Table entries give the effective hole mass, effective electron mass and band gap for 11 crystals that contain phosphorus. These values come from GLLB-SC calculations carried out in GPAW 26.7.0. Structural relaxation preceded these calculations and was done with PBE. Unlike the other columns, the mean atomic mass comes from the formula alone.

```json
[
  {"crystal": "AlP", "structure": "zinc blende", "mean atomic mass (u)": 29.0, "hole mass (mₑ)": 0.391, "electron mass (mₑ)": 0.340, "band gap (eV)": 2.8},
  {"crystal": "GaAlP2", "structure": "Pmc2_1", "mean atomic mass (u)": 39.7, "hole mass (mₑ)": 0.388, "electron mass (mₑ)": 0.324, "band gap (eV)": 2.4},
  {"crystal": "MgGeP2", "structure": "I-42d", "mean atomic mass (u)": 39.7, "hole mass (mₑ)": 0.322, "electron mass (mₑ)": 0.460, "band gap (eV)": 2.5},
  {"crystal": "Mg2SiSnP4", "structure": "I-4", "mean atomic mass (u)": 39.9, "hole mass (mₑ)": 0.413, "electron mass (mₑ)": 0.510, "band gap (eV)": 2.8},
  {"crystal": "Al2InP3", "structure": "P3m1", "mean atomic mass (u)": 43.6, "hole mass (mₑ)": 0.349, "electron mass (mₑ)": 0.372, "band gap (eV)": 2.4},
  {"crystal": "BaSrMg4P4", "structure": "P-3m1", "mean atomic mass (u)": 44.6, "hole mass (mₑ)": 0.425, "electron mass (mₑ)": 0.546, "band gap (eV)": 2.6},
  {"crystal": "AlGaInP3", "structure": "P3m1", "mean atomic mass (u)": 50.7, "hole mass (mₑ)": 0.291, "electron mass (mₑ)": 0.137, "band gap (eV)": 1.8},
  {"crystal": "Ca2PI", "structure": "R-3m", "mean atomic mass (u)": 59.5, "hole mass (mₑ)": 0.806, "electron mass (mₑ)": 0.487, "band gap (eV)": 3.4},
  {"crystal": "Ga2AsP", "structure": "R3m", "mean atomic mass (u)": 61.3, "hole mass (mₑ)": 0.154, "electron mass (mₑ)": 0.080, "band gap (eV)": 1.4},
  {"crystal": "BaPI", "structure": "Cc", "mean atomic mass (u)": 98.4, "hole mass (mₑ)": 1.584, "electron mass (mₑ)": 0.198, "band gap (eV)": 1.1},
  {"crystal": "Cd4PTe2Br", "structure": "Pmm2", "mean atomic mass (u)": 102.0, "hole mass (mₑ)": 0.368, "electron mass (mₑ)": 0.109, "band gap (eV)": 0.9}
]
```

The table shows a tendency for the effective electron mass to grow as the band gap grows. AlP and MgGeP2 run against this tendency. AlP has the larger band gap (2.8 eV against 2.5 eV), yet its effective electron mass is smaller (0.340 mₑ against 0.460 mₑ). These calculations say nothing about whether every crystal listed can be made. Some of the crystals exist only on paper.